The following table gives the distance to the site's neighbours, change in volume per atom and maximum gap near the Fermi level for 13 point defects in crystals that contain nitrogen. The values are results of PBEsol calculations run in the unnamed plane-wave code.

```json
[
  {"crystal": "YSc2InN4", "crystal structure": "I-4m2", "defect": "Zn-doped, −0.75% biaxial strain in the (001) plane, cell of 40 atoms", "mean distance to neighbours (Å)": 2.336, "change in volume (%)": -0.22, "max. gap near the Fermi level (eV)": 0.7},
  {"crystal": "Hf3N4", "crystal structure": "I-43d", "defect": "16.7% Pd", "mean distance to neighbours (Å)": 2.334, "change in volume (%)": 1.59, "max. gap near the Fermi level (eV)": 0.3},
  {"crystal": "Mg3BN3", "crystal structure": "P6_3/mmc", "defect": "P-doped, cell of 56 atoms", "mean distance to neighbours (Å)": 2.322, "change in volume (%)": 3.55, "max. gap near the Fermi level (eV)": 0.6},
  {"crystal": "ScGa5N6", "crystal structure": "R3", "defect": "P-doped, cell of 24 atoms", "mean distance to neighbours (Å)": 2.254, "change in volume (%)": 5.42, "max. gap near the Fermi level (eV)": 1.6},
  {"crystal": "YAl2N3", "crystal structure": "P2_1/m", "defect": "C-doped, cell of 24 atoms", "mean distance to neighbours (Å)": 2.253, "change in volume (%)": 0.78, "max. gap near the Fermi level (eV)": 1.1},
  {"crystal": "YAl2InN4", "crystal structure": "P-42m", "defect": "12.5% C", "mean distance to neighbours (Å)": 2.115, "change in volume (%)": 1.44, "max. gap near the Fermi level (eV)": 0.7},
  {"crystal": "Sc2GaInN4", "crystal structure": "R-3m", "defect": "Si-doped, cell of 32 atoms", "mean distance to neighbours (Å)": 2.032, "change in volume (%)": -1.33, "max. gap near the Fermi level (eV)": 1.5},
  {"crystal": "Zn2PN3", "crystal structure": "Cmc2_1", "defect": "25% Sb", "mean distance to neighbours (Å)": 1.972, "change in volume (%)": 5.70, "max. gap near the Fermi level (eV)": 1.7},
  {"crystal": "ScInN2", "crystal structure": "P3m1", "defect": "11.1% Ti", "mean distance to neighbours (Å)": 1.936, "change in volume (%)": -1.21, "max. gap near the Fermi level (eV)": 1.6},
  {"crystal": "GaN", "crystal structure": "zinc blende", "defect": "Ni-doped, cell of 32 atoms", "mean distance to neighbours (Å)": 1.936, "change in volume (%)": -0.31, "max. gap near the Fermi level (eV)": 0.6},
  {"crystal": "CuPN2", "crystal structure": "I-42d", "defect": "10% Mo", "mean distance to neighbours (Å)": 1.928, "change in volume (%)": 2.69, "max. gap near the Fermi level (eV)": 0.6},
  {"crystal": "AgCSN", "crystal structure": "C2/c", "defect": "Se-doped, cell of 32 atoms", "mean distance to neighbours (Å)": 1.805, "change in volume (%)": 1.27, "max. gap near the Fermi level (eV)": 2.2},
  {"crystal": "Al2GaB2N5", "crystal structure": "R3m", "defect": "12.5% Si", "mean distance to neighbours (Å)": 1.755, "change in volume (%)": 2.03, "max. gap near the Fermi level (eV)": 1.7}
]
```

Among the entries, Zn2PN3 with 25% Sb has the largest change in volume per atom, at 5.70 %, and Si-doped Sc2GaInN4 has the smallest change in volume per atom, at -1.33 %. For the crystals considered here, the change in volume per atom and the distance to the site's neighbours vary largely independently of each other. For the rest of the table the mean change in volume per atom is 2.52 %, whereas for the 4 crystals that contain indium it is -0.33 %.